Using VASP with PBE, I calculated the mean nearest-neighbour distance and band gap of 11 crystals of space group P31m, as listed below. Unlike the other columns, the mean atomic mass came from the formula alone.

| crystal | mean nearest-neighbour distance (Å) | mean atomic mass (u) | band gap (eV) |
|---|---|---|---|
| B6SbP2N3 | 1.735 | 24.2 | 0.00 |
| Zr2HfSi3C6 | 1.961 | 43.1 | 0.94 |
| Al3Ga2InP6 | 2.397 | 43.4 | 1.55 |
| ZrAlN | 2.129 | 44.1 | 0.00 |
| Zn5CdO6 | 2.016 | 44.6 | 0.45 |
| Cs3As5O9 | 1.997 | 54.0 | 3.14 |
| Ga6As3P2N | 2.245 | 59.9 | 0.00 |
| Al3Ga2InAs6 | 2.498 | 65.4 | 0.63 |
| Al3Ga2InSb6 | 2.705 | 88.8 | 0.19 |
| In6Sb3As2P | 2.693 | 102.9 | 0.00 |
| Cd6Te5Se | 2.793 | 116.0 | 0.53 |

Across these crystals, knowing the band gap told little about the mean atomic mass. With only one element replaced by the next one down its group, the band gap went down each time (Al3Ga2InP6 1.55 eV, Al3Ga2InAs6 0.63 eV, Al3Ga2InSb6 0.19 eV). Taking only the 3 crystals that contain nitrogen, I got a mean band gap of 0.00 eV. The others gave a mean of 0.93 eV.